Using r2SCAN in VASP 6.6.1, we calculate the density of states near the Fermi level and work function for each of 8 films with (001) faces that contain copper. The table shows the values.

\begin{tabular}{lrrrr}
\hline
crystal & crystal structure & film & DOS within 0.2 eV of the Fermi level (states/eV per atom) & work function (eV) \\
\hline
CuAsS(001) & Pnma & 10.7 Å & 0.43 & 4.99 \\
V3Cu2(001) & I4/mmm & 13.7 Å & 0.88 & 4.58 \\
MgCu4P2(001) & P4\_2/mnm & 3.7 Å & 0.17 & 4.18 \\
TiCu(001) & P4/nmm & 17.5 Å & 0.88 & 4.24 \\
Ti2Cu(001) & I4/mmm & 21.2 Å & 1.05 & 3.97 \\
Ni2Cu5(001) & C2/m & 14.9 Å & 0.59 & 4.67 \\
Cu(001) & fcc & 19.6 Å & 0.30 & 4.52 \\
CuAg(001) & C2/m & 8.6 Å & 0.30 & 4.41 \\
\hline
\end{tabular}

In this table, density of states near the Fermi level and work function show no clear relation. Of all entries, Ti2Cu(001) shows the highest density of states near the Fermi level (1.05 states/eV per atom) and MgCu4P2(001) the lowest density of states near the Fermi level (0.17 states/eV per atom).